**Record of surface energy, mean nearest-neighbour distance, work function and density of states near the Fermi level for films with (100) faces that contain tungsten**

For 7 films with (100) faces that contain tungsten, the surface energy, mean nearest-neighbour distance, work function and density of states near the Fermi level were calculated with PBEsol using GPAW. The results are tabulated below.

```
crystal,crystal structure,film,surface energy (J/m²),mean nearest-neighbour distance (Å),work function (eV),DOS within 0.2 eV of the Fermi level (states/eV per atom)
WAs2(100),C2/m,4.0 Å,1.41,2.53,4.6,0.621
NbWGe4(100),C2/m,12.5 Å,1.65,2.68,4.3,0.593
W3Si4Ge2(100),Fmm2,4.6 Å,2.19,2.54,4.8,0.643
WGe2(100),I4/mmm,6.6 Å,2.26,2.62,4.9,0.745
TaWMoSi6(100),Fmm2,6.8 Å,2.44,2.56,4.3,0.808
W3Mo2(100),C2/m,10.6 Å,3.75,2.65,4.2,0.712
TaW(100),Cmmm,12.8 Å,3.76,2.70,4.1,0.985
```

Of the crystals in the table, WGe2(100) had the largest work function (4.9 eV) and TaW(100) the smallest work function (4.1 eV). Crystals with a larger mean nearest-neighbour distance mostly had a smaller work function. Against this tendency, the work function of WGe2(100) (4.9 eV) was larger than that of WAs2(100) (4.6 eV), even though WGe2(100) had the larger mean nearest-neighbour distance (2.62 Å against 2.53 Å). For the 3 crystals that contain germanium, the mean work function came to 4.7 eV. For the remaining crystals it came to 4.3 eV.